### Results for crystals of three elements: transverse speed of sound, shear modulus, longitudinal speed of sound and Poisson's ratio

Values of transverse speed of sound, shear modulus, longitudinal speed of sound and Poisson's ratio were calculated for 8 crystals of three elements using bond-order in LAMMPS 22 Jul 2025 and are tabulated here.

| crystal | structure | transverse speed of sound (km/s) | shear modulus (GPa) | longitudinal speed of sound (km/s) | Poisson's ratio |
|---|---|---|---|---|---|
| Zn2CdTe3 | C222_1 | 1.868 | 20.5 | 3.6 | 0.3126 |
| Zn3CdTe4 | P-43m | 1.845 | 19.9 | 3.6 | 0.3167 |
| Cd5Te4Se | R3m | 1.694 | 16.8 | 3.2 | 0.3130 |
| Zn5CdTe6 | P31m | 1.911 | 21.4 | 3.7 | 0.3216 |
| Cd2TeSe | R3m | 1.737 | 17.6 | 3.4 | 0.3224 |
| Cd4TeSe3 | P-43m | 1.674 | 16.3 | 3.3 | 0.3276 |
| ZnCdTe2 | P3m1 | 1.809 | 19.1 | 3.5 | 0.3146 |
| ZnCd2Te3 | Cm | 1.776 | 18.6 | 3.3 | 0.3038 |

The ranking by shear modulus matches the ranking by transverse speed of sound for every crystal in the table.